To get a feel for how such data can be read, we start from a table of 10 crystals of space group P3. Their mean nearest-neighbour distance and formation energy were calculated with PET-OMAD-S in UPET. The values of mean atomic mass are not outcomes of the calculations but follow from the formula of each crystal.

```
crystal      mean atomic mass (u)  mean nearest-neighbour distance (Å)  formation energy (eV/atom)
Si3Ge3N8                    29.59                                1.762                       -0.72
AlGa4InN6                   42.06                                1.939                       -0.65
Ta3NbV2N6                   68.47                                2.020                       -1.25
Si5Ge7                      54.07                                2.384                        0.01
Ge7Sn5                      91.83                                2.560                        0.05
Ge7Pb5                     128.70                                2.614                        0.24
Hf4Ta5MoSi6                117.70                                2.621                       -0.67
Hf4TiTa5Si6                114.69                                2.622                       -0.71
Hf4Ta5NbSi6                117.51                                2.629                       -0.69
ZrHf4Ta5Si6                117.40                                2.641                       -0.69
```

The mean nearest-neighbour distance and the mean atomic mass generally go up together here: where the mean nearest-neighbour distance is larger, the mean atomic mass is usually higher too. The comparison of ZrHf4Ta5Si6 with Ge7Pb5 goes against the trend. Although ZrHf4Ta5Si6 has the larger mean nearest-neighbour distance of the two, 2.641 Å rather than 2.614 Å, its mean atomic mass is lower: 117.40 u against 128.70 u. Of all the crystals listed, ZrHf4Ta5Si6 has the largest mean nearest-neighbour distance (2.641 Å) and Si3Ge3N8 the smallest (1.762 Å).